**Table of Young's modulus, mean nearest-neighbour distance and maximum zone-centre phonon frequency without LO shift for crystals that contain zirconium**

This table lists Young's modulus, mean nearest-neighbour distance and maximum zone-centre phonon frequency without LO shift for 11 crystals that contain zirconium. All values were calculated with PBEsol in the unnamed plane-wave code.

```
crystal,Young's modulus (GPa),mean nearest-neighbour distance (Å),"max. phonon at Γ, no LO shift (cm⁻¹)"
Zr2Mo2SiC3 (P6_3mc),360.07,2.25,648.62
ZrCo6Si6 (P6/mmm),346.32,2.35,513.06
Zr4Al2CN (P-3m1),233.80,2.44,587.18
ZrTiIrMo (F-43m),227.41,2.75,249.25
Zr2TiN (P6_3/mmc),180.12,2.45,500.32
Zr2V2ReW (C2/m),176.24,2.75,340.47
Zr2GaSb3 (P-4m2),172.92,2.89,205.68
MgZr2IN3 (P4/mmm),146.49,2.30,652.08
ZrHfSn2O6 (R3m),132.36,2.06,783.59
ZrZn4As2P2 (P4/mmm),96.77,2.45,366.58
ZrTaTe2Se2 (P2/m),54.87,2.68,241.94
```

The mean nearest-neighbour distance ranges from 2.06 Å for ZrHfSn2O6 to 2.89 Å for Zr2GaSb3. A higher maximum zone-centre phonon frequency without LO shift tends to go with a smaller mean nearest-neighbour distance. Zr2V2ReW and ZrTaTe2Se2 are one exception to this. The maximum zone-centre phonon frequency without LO shift of Zr2V2ReW is higher (340.47 cm⁻¹ against 241.94 cm⁻¹). Its mean nearest-neighbour distance is larger (2.75 Å against 2.68 Å).